### Crystals that contain arsenic and their calculated maximum atomic spin moment and formation energy

For 8 crystals that contain arsenic, the maximum atomic spin moment and formation energy were calculated with PBE, using SIESTA 5.4.2, and are collected in the table that follows. Unlike the other columns, the mean atomic mass is not calculated but obtained from the formula of each crystal.

\begin{tabular}{lrrrr}
\hline
crystal & structure & max. spin moment of an atom (μB) & formation energy (eV/atom) & mean atomic mass (u) \\
\hline
LiMnAsO4 & I-4 & 4.51 & -1.4641 & 29 \\
FeAsO3 & R3m & 4.04 & -1.0890 & 36 \\
MnSnAs2O8 & C2/m & 4.49 & -1.2110 & 38 \\
MnAgAsS3 & Cc & 4.48 & -0.2969 & 56 \\
MgMn6AlGa2As3 & P-6m2 & 2.29 & -0.1638 & 57 \\
MnCoAs & half-Heusler & 3.10 & -0.1408 & 63 \\
CoAs & Pnma & 0.25 & -0.1775 & 67 \\
Fe3Ir3AsP2 & Pm & 2.59 & -0.1925 & 98 \\
\hline
\end{tabular}

Of the crystals in the table, MnCoAs has the highest formation energy, at -0.1408 eV/atom, and LiMnAsO4 the lowest, at -1.4641 eV/atom. On the whole, crystals with a higher formation energy have a smaller maximum atomic spin moment. Consider, as a counterexample, MnCoAs and CoAs. The formation energy is -0.1408 eV/atom for MnCoAs and -0.1775 eV/atom for CoAs, whereas the maximum atomic spin moment is 3.10 μB and 0.25 μB, so the maximum atomic spin moment of MnCoAs is larger despite its higher formation energy. Averaged over the 3 crystals that contain oxygen, the formation energy is -1.2547 eV/atom. For the remaining crystals the mean is -0.1943 eV/atom.